**Computed Debye temperature and volume per atom for a set of crystals of space group P4/mmm**

Each row gives the calculated Debye temperature and volume per atom for one of 13 crystals of space group P4/mmm. The calculations used PET-MAD-S 1.6, run in UPET 0.3.1.

```
crystal      elastic Debye temperature (K)  volume per atom (Å³)
Sc2CN                               788.41                  12.0
MoTeO6                              711.58                  13.6
Al2CoRu                             614.22                  12.4
Sr2VInO6                            552.89                  12.8
HfWO4                               542.77                  10.3
RbNaMg2F6                           512.25                  12.5
Na2HF                               508.69                  12.6
NaLiCl2                             365.69                  19.6
Sr2PH                               320.84                  25.0
Zr2TiIn                             268.00                  21.4
SrLi4Se2Br2                         222.21                  25.7
ThY                                 169.96                  32.1
La2MgCdAg4                           83.56                  23.3
```

Crystals with a higher Debye temperature tend to have a smaller volume per atom. MoTeO6 and HfWO4 depart from this. MoTeO6 has the higher Debye temperature (711.58 K against 542.77 K), yet its volume per atom is larger (13.6 Å³ against 10.3 Å³). Another case concerns Sr2VInO6 and RbNaMg2F6. The Debye temperature is higher for Sr2VInO6 (552.89 K versus 512.25 K), and yet the volume per atom of Sr2VInO6 (12.8 Å³) is larger than that of RbNaMg2F6 (12.5 Å³). At the two ends of the range in volume per atom stand ThY, with 32.1 Å³, and HfWO4, with 10.3 Å³. Crystals that contain oxygen, 3 in number, show a mean volume per atom of 12.2 Å³, while the others show 19.7 Å³.

Calculations of this kind do not show whether all of these crystals can be made. Some exist only on paper.